Below are 6 crystals of three elements with their maximum atomic spin moment and volume per atom. All values were calculated with PBE in GPAW.

| crystal | structure | max. spin moment of an atom (μB) | volume per atom (Å³) |
|---|---|---|---|
| TiFeO3 | R3c | 3.4 | 10.47 |
| Ni3AgC | Pm-3m | 0.0 | 11.30 |
| MnPtP | P-62m | 3.1 | 14.37 |
| KFe2S6 | Fd-3m | 1.8 | 20.91 |
| CrFe3O6 | R3 | 3.7 | 10.08 |
| MnPdSb | I-4m2 | 3.9 | 20.16 |

Of all the crystals here, KFe2S6 has the largest volume per atom (20.91 Å³) and CrFe3O6 the smallest (10.08 Å³). As far as this table goes, knowing the maximum atomic spin moment of a crystal tells you little about its volume per atom.